Using VASP at the PBE+U level, we calculated the band gap on the k-point mesh, formation energy, volume per atom and maximum atomic spin moment of 11 crystals that contain lithium. The values are listed below. Gaps under 0.1 eV are given as zero.

```json
[
  {"crystal": "Cs2LiCrF6", "structure": "P-3m1", "gap on the k-point mesh (eV)": 4.33, "formation energy (eV/atom)": -3.14, "volume per atom (Å³)": 18.20, "max. spin moment of an atom (μB)": 2.9},
  {"crystal": "Li5CrSi2O8", "structure": "C2", "gap on the k-point mesh (eV)": 1.59, "formation energy (eV/atom)": -2.68, "volume per atom (Å³)": 10.89, "max. spin moment of an atom (μB)": 2.9},
  {"crystal": "LiLaMnO4", "structure": "P4/nmm", "gap on the k-point mesh (eV)": 0.00, "formation energy (eV/atom)": -2.67, "volume per atom (Å³)": 12.01, "max. spin moment of an atom (μB)": 3.1},
  {"crystal": "LiFeOF2", "structure": "C2/c", "gap on the k-point mesh (eV)": 2.72, "formation energy (eV/atom)": -2.54, "volume per atom (Å³)": 11.29, "max. spin moment of an atom (μB)": 4.4},
  {"crystal": "LiCrCu2F7", "structure": "C2/c", "gap on the k-point mesh (eV)": 0.00, "formation energy (eV/atom)": -2.36, "volume per atom (Å³)": 12.47, "max. spin moment of an atom (μB)": 3.0},
  {"crystal": "LiCo2P2O8", "structure": "C2", "gap on the k-point mesh (eV)": 0.85, "formation energy (eV/atom)": -2.26, "volume per atom (Å³)": 13.79, "max. spin moment of an atom (μB)": 3.0},
  {"crystal": "Li4Mn3O8", "structure": "R-3m", "gap on the k-point mesh (eV)": 1.38, "formation energy (eV/atom)": -2.10, "volume per atom (Å³)": 9.63, "max. spin moment of an atom (μB)": 3.1},
  {"crystal": "Ba2LiFe3O6", "structure": "Fmmm", "gap on the k-point mesh (eV)": 1.20, "formation energy (eV/atom)": -2.06, "volume per atom (Å³)": 15.00, "max. spin moment of an atom (μB)": 3.7},
  {"crystal": "LiGd3GeS7", "structure": "P6_3", "gap on the k-point mesh (eV)": 2.21, "formation energy (eV/atom)": -1.85, "volume per atom (Å³)": 21.00, "max. spin moment of an atom (μB)": 6.9},
  {"crystal": "LiFeSe2O8", "structure": "C2/m", "gap on the k-point mesh (eV)": 1.96, "formation energy (eV/atom)": -1.43, "volume per atom (Å³)": 13.25, "max. spin moment of an atom (μB)": 4.3},
  {"crystal": "Li2Gd2Fe5Cu3", "structure": "Pmmm", "gap on the k-point mesh (eV)": 0.00, "formation energy (eV/atom)": 0.08, "volume per atom (Å³)": 15.11, "max. spin moment of an atom (μB)": 7.1}
]
```

In this table, knowing the formation energy of a crystal tells you little about its band gap on the k-point mesh. The two are not clearly linked. Now group the crystals. Take the 3 that contain fluorine. Their band gap on the k-point mesh averages 2.35 eV. For the rest, the average is 1.15 eV.

A word of caution. These calculations do not show whether a crystal can be made. Some of the crystals here exist only on paper.